### Results for crystals of space group P-3m1: minimum direct gap and minimum optical phonon frequency

For 12 crystals of space group P-3m1, the table gives the minimum direct gap and minimum optical phonon frequency as calculated with r2SCAN in the unnamed code. Mean atomic masses are given by the formula of each crystal and are not calculated results.

| crystal | mean atomic mass (u) | minimum direct gap (eV) | min. optical phonon at Γ (cm⁻¹) |
|---|---|---|---|
| Sr2MgS3 | 49 | 3.7 | 90.8 |
| Cd2SnS3 | 73 | 1.2 | 54.0 |
| Mg3Bi2 | 98 | 0.4 | 57.0 |
| Cs2PtC2 | 97 | 1.4 | 26.8 |
| Ba3ZrHf2O9 | 67 | 4.2 | 89.5 |
| Ca2ZnO3 | 32 | 4.0 | 84.9 |
| Mg2SiO4 | 20 | 5.6 | 153.8 |
| ScAlAg2O4 | 44 | 2.8 | 38.9 |
| Ba3TiSn2O9 | 56 | 3.5 | 99.2 |
| Ca2MgO3 | 25 | 5.2 | 166.3 |
| Cu3IBr2 | 80 | 0.7 | −47.7 |
| MgBe2P2 | 21 | 3.1 | 171.7 |

A higher minimum optical phonon frequency is, for the most part, accompanied by a lower mean atomic mass. Ba3ZrHf2O9 and ScAlAg2O4 depart from this pattern. The minimum optical phonon frequency is higher for Ba3ZrHf2O9 (89.5 cm⁻¹) than for ScAlAg2O4 (38.9 cm⁻¹), yet the mean atomic mass of Ba3ZrHf2O9, at 67 u, is higher than the 44 u found for ScAlAg2O4. The comparison of Ba3TiSn2O9 with Ca2ZnO3 gives one more exception. The minimum optical phonon frequency is higher for Ba3TiSn2O9 (99.2 cm⁻¹) than for Ca2ZnO3 (84.9 cm⁻¹), whereas Ba3TiSn2O9's mean atomic mass of 56 u is higher than the 32 u found for Ca2ZnO3. Of the crystals in the table, MgBe2P2 has the highest minimum optical phonon frequency, 171.7 cm⁻¹, and Cu3IBr2 the lowest minimum optical phonon frequency, −47.7 cm⁻¹. Taking the 5 crystals that contain magnesium as a group, their mean minimum optical phonon frequency is 127.9 cm⁻¹, against 49.4 cm⁻¹ for all others.

Negative entries in the table denote imaginary frequencies. Their presence shows that the structure is not stable in this form. Calculations of this kind do not show whether all of these crystals can be made, and some of them exist only on paper.